### Elemental crystals: density and volume per atom

The density and volume per atom in this table came from r2SCAN calculations run in VASP, one for each of the 8 elemental crystals.

| crystal | density (g/cm³) | volume per atom (Å³) |
|---|---|---|
| Cs (Pnma) | 1.9 | 116.2 |
| Te (diamond) | 4.6 | 45.8 |
| Ga (diamond) | 4.8 | 24.0 |
| In (R-3m) | 7.2 | 26.4 |
| Sn (Cmme) | 7.4 | 26.7 |
| Sb (fcc) | 7.4 | 27.1 |
| Zn (P6_3/mmc) | 7.5 | 14.4 |
| Pt (diamond) | 13.8 | 23.4 |

The highest density in the table belonged to Pt (13.8 g/cm³), and the lowest density belonged to Cs (1.9 g/cm³). As a tendency rather than a strict rule, the crystals with the higher densities had the smaller volumes per atom. Take Sb and Ga. Sb had a higher density (7.4 g/cm³ vs. 4.8 g/cm³) but a larger volume per atom (27.1 Å³ vs. 24.0 Å³), which went against the trend. Although Sb had the larger volume per atom, it was the denser of the two. Its atoms weighed 122 u on average, while those of Ga weighed 70 u, and that accounted for the difference.